Calculated change in volume per atom and distance to the site's neighbours of point defects in crystals that contain silver

The table lists the change in volume per atom and distance to the site's neighbours of 14 point defects in crystals that contain silver, as calculated with r2SCAN in VASP.

| crystal | crystal structure | defect | change in volume (%) | mean distance to neighbours (Å) |
|---|---|---|---|---|
| Ag3PS4 | Pmn2_1 | Te-doped, cell of 32 atoms | 1.75 | 2.4493 |
| In5AgS8 | F-43m | 20% Zn | -3.64 | 2.5406 |
| SrAgAs | P6_3/mmc | 25% Cd | 2.53 | 2.6547 |
| Ag2HgSiTe2Se2 | C2 | Au-doped, cell of 32 atoms | -1.08 | 2.7312 |
| VAg3Te4 | P-43m | 25% Bi | -1.05 | 2.7681 |
| Ag2Te | P2_1/c | As-doped, cell of 24 atoms | -2.35 | 2.7741 |
| Al3Cu4Ag3 | P3m1 | 25% Pt | 2.13 | 2.7932 |
| Ga3AgAs2Se2 | P-4m2 | Ca-doped, cell of 32 atoms | 2.80 | 2.8056 |
| GaAg3 | Cu3Au type | Zn-doped, cell of 32 atoms | -0.55 | 2.8710 |
| Ag3Au | Cu3Au type | Ga-doped, cell of 32 atoms | -0.10 | 2.8887 |
| MgAg | CsCl type | Cd-doped, cell of 32 atoms | 0.25 | 2.8912 |
| AgSn2 | fluorite | In-doped, cell of 24 atoms | -0.37 | 2.9094 |
| MgCd4Ag5 | P4/mmm | 20% Pd | -1.96 | 3.0203 |
| Ag | fcc | 12.5% Ba | 18.05 | 3.0685 |

For Ag with 12.5% Ba a distance to the site's neighbours of 3.0685 Å was obtained, the largest in the set, and for Te-doped Ag3PS4 one of 2.4493 Å, the smallest. In this set, the distance to the site's neighbours and the change in volume per atom appear to be unrelated.